### Computed elastic constant C44, bulk modulus and mean nearest-neighbour distance for crystals that contain nitrogen

I calculated the elastic constant C44, bulk modulus and mean nearest-neighbour distance of 8 crystals that contain nitrogen with PBE, running CP2K 2026.2, and set out the values in the table below.

```
crystal   structure  C44 (GPa)  bulk modulus (GPa)  mean nearest-neighbour distance (Å)
Sc2AlN3       P-3m1     134.28              209.19                                2.172
ZnGeN2          R3m      67.57              141.14                                1.899
TaNbN2        P-6m2     226.90              327.35                                2.226
In4AsP2N        R3m      24.93               61.22                                2.459
HfN       NiAs type     134.51              263.13                                2.266
AlB2N3        I-4m2     243.80              284.08                                1.656
InAlN2         P3m1      61.67              148.24                                1.969
Ge3N4         Fd-3m     211.21              198.58                                1.958
```

The highest bulk modulus in the table belongs to TaNbN2 and the lowest to In4AsP2N. I find that bulk modulus and elastic constant C44 tend to rise together: where the bulk modulus is higher, the elastic constant C44 is usually higher as well. I note an exception in Sc2AlN3 and Ge3N4. Although Sc2AlN3 has a higher bulk modulus (209.19 GPa) than Ge3N4 (198.58 GPa), its elastic constant C44 of 134.28 GPa is lower than the 211.21 GPa found for Ge3N4.